# Computed net spin moment per atom, volume per atom and formation energy for crystals that contain gallium

Using VASP with PBE, the net spin moment per atom, volume per atom and formation energy were calculated for 6 crystals that contain gallium, and the results are collected below.

```
crystal       structure  net moment per atom (μB)  volume per atom (Å³)  formation energy (eV/atom)
Hf2NbVGa12         P4mm                     0.067                  16.5                       -0.26
Ga6Fe8Ni8Si7      Fm-3m                     0.419                  12.2                       -0.28
V5Ga2As            Pbam                     0.000                  14.0                       -0.21
La3Ga9Ni2          Immm                     0.000                  19.5                       -0.56
Ga2Ni2Cu9Sb        Amm2                     0.000                  12.9                       -0.05
Lu2Ga8Fe         P4/mmm                     0.000                  17.7                       -0.41
```

In terms of formation energy, Ga2Ni2Cu9Sb (-0.05 eV/atom) and La3Ga9Ni2 (-0.56 eV/atom) mark the two ends of the range. In general, the formation energy is lower where the volume per atom is larger, although the trend is not strict. The tendency does not hold for V5Ga2As compared with Ga6Fe8Ni8Si7. Although the volume per atom of V5Ga2As is larger, 14.0 Å³ as opposed to 12.2 Å³, its formation energy of -0.21 eV/atom is higher than the -0.28 eV/atom of Ga6Fe8Ni8Si7.